What follows are calculated electron affinity and minimum direct gap for 16 films that contain phosphorus. I did the calculations in GPAW at the PBE level. I should mention that the geometries were relaxed beforehand with LDA.

| crystal | crystal structure | film | electron affinity (eV) | minimum direct gap (eV) |
|---|---|---|---|---|
| GaP(0001) | R-3m | 6.3 Å | 2.955 | 1.81 |
| Ga3SbP2(11-20) | P3m1 | 4.0 Å | 3.637 | 1.78 |
| Al4As3P(10-10) | – | 14 Å, P at the surface | 3.761 | 1.79 |
| In3SbP2(110) | – | 12 Å, Sb at the surface | 3.785 | 0.53 |
| Ga3As2P(10-10) | – | 10 Å, P at the surface | 3.877 | 1.31 |
| GaBP2(11-20) | R3m | 3.5 Å | 3.879 | 1.62 |
| Al2Ga2In2As5P(11-20) | – | 8 Å, P at the surface | 3.906 | 1.45 |
| GaPO4(110) | C222_1 | 14.5 Å | 3.935 | 4.50 |
| InCuPI(11-20) | R3m | 18.6 Å | 3.965 | 0.89 |
| InP(110) | – | 12 Å, P at the surface | 3.965 | 1.20 |
| Ga2SbP(11-20) | – | 8 Å, Sb at the surface | 3.978 | 1.28 |
| ZnSnP2(110) | I-42d | 7.9 Å | 4.423 | 1.17 |
| GaIn2AsP2(010) | Imm2 | 6.1 Å | 4.462 | 0.89 |
| AlInAsP(11-20) | R3m | 6.1 Å | 4.718 | 0.45 |
| Ga3AsP2(11-20) | P3m1 | 5.8 Å | 4.968 | 0.58 |
| Al2Ga3P5(010) | Cm | 5.7 Å | 5.104 | 0.70 |

Of all the crystals here, GaPO4(110) has the largest minimum direct gap, 4.50 eV, and AlInAsP(11-20) the smallest minimum direct gap, 0.45 eV. Where the minimum direct gap is larger, the electron affinity is mostly smaller. Ga2SbP(11-20) and In3SbP2(110) don't fit the trend. Although Ga2SbP(11-20) has the larger minimum direct gap (1.28 eV versus 0.53 eV), its electron affinity is larger: 3.978 eV against 3.785 eV.